# Table of mean nearest-neighbour distance, estimated Vickers hardness and bulk modulus for crystals that contain gallium

optB88-vdW calculations in SIESTA 5.4.2 gave the mean nearest-neighbour distance, estimated Vickers hardness and bulk modulus listed here for 6 crystals that contain gallium.

```
crystal            mean nearest-neighbour distance (Å)  estimated Vickers hardness (GPa)  bulk modulus (GPa)
GaBN2 (R3m)                                       1.67                              18.8               225.0
GaN (zinc blende)                                 1.98                              14.3               160.3
GaBAsP (R3m)                                      2.13                              10.2                90.2
GaInSbP (R3m)                                     2.53                               4.3                51.2
GaInAs2 (P-4m2)                                   2.56                               4.3                52.9
GaInSb2 (P-4m2)                                   2.76                               3.2                40.8
```

GaBN2 has the highest estimated Vickers hardness in the table, 18.8 GPa, and GaInSb2 the lowest estimated Vickers hardness, 3.2 GPa. Where the bulk modulus is higher, the estimated Vickers hardness is usually higher too. Crystals that contain indium (3 in the table) average 3.9 GPa in estimated Vickers hardness, the rest 14.4 GPa.